Calculations with PBEsol in Quantum ESPRESSO were made for 8 films that contain carbon, and the work function, density of states near the Fermi level and surface energy obtained from them are listed below.

```
crystal         crystal structure    film  work function (eV)  DOS within 0.2 eV of the Fermi level (states/eV per atom)  surface energy (J/m²)
TiTaNbC3(010)                Imm2   6.6 Å               3.588                                                       0.24                   1.76
ZrHfCN(110)                P4/mmm   6.9 Å               2.974                                                       0.25                   1.71
TaSiC2(11-20)                 R3m   4.8 Å               4.527                                                       0.29                   2.13
Zr5C2N3(100)                 C2/m  10.9 Å               2.613                                                       0.29                   2.12
WSiC2(11-20)               P6_3mc   7.7 Å               4.741                                                       0.30                   2.18
ZrHf4C5(100)                 C2/m  18.9 Å               3.880                                                       0.33                   4.26
Ta2Nb2CN3(010)               C2/m   6.0 Å               4.083                                                       0.61                   3.09
Zr3CN(0001)                   R-3   5.3 Å               4.515                                                       0.78                   2.97
```

Crystals with a higher surface energy tended to have a higher density of states near the Fermi level as well. This did not hold for ZrHf4C5(100) and Zr3CN(0001). The surface energy of ZrHf4C5(100) was higher (4.26 J/m² against 2.97 J/m²), while its density of states near the Fermi level was lower (0.33 states/eV per atom against 0.78 states/eV per atom).

For the 4 crystals that contain nitrogen, the mean density of states near the Fermi level was 0.48 states/eV per atom. For the rest of the table it was 0.29 states/eV per atom. Of all the crystals listed, Zr3CN(0001) had the highest density of states near the Fermi level and TiTaNbC3(010) the lowest.